**Band gaps for a set of crystals that contain sulfur**

Listed below are 11 crystals that contain sulfur together with their band gaps, as calculated in Quantum ESPRESSO 7.5 at the PBE level. The crystal structures had been relaxed beforehand with a different method, r2SCAN. The mean atomic mass in the table is not a calculated result. It follows directly from the chemical formula.

```
crystal	structure	band gap (eV)	mean atomic mass (u)
HgS	P6_3mc	0.00	116
CdHgSeS	R3m	0.00	106
TaSbS5	I4mm	0.00	66
PdPbS2	Imma	0.18	94
PbS	rock salt	0.45	120
BaCu2S2	I4/mmm	0.51	66
Zn2Pb3Se2S3	Cm	1.18	101
ZnS	P6_3mc	2.16	49
ZrGe2S2O4	P1	2.37	41
RbLiS	P4/nmm	2.87	41
PbSO3	P2_1/m	3.31	57
```

The mean atomic mass and the band gap tend to move in opposite directions: a higher mean atomic mass mostly goes with a smaller band gap. The trend does not hold for PbS and TaSbS5. Although the mean atomic mass of PbS is higher (120 u against 66 u), its band gap of 0.45 eV is larger than the 0.00 eV of TaSbS5.

Band gaps from PBE should be read as usually somewhat smaller than measured values.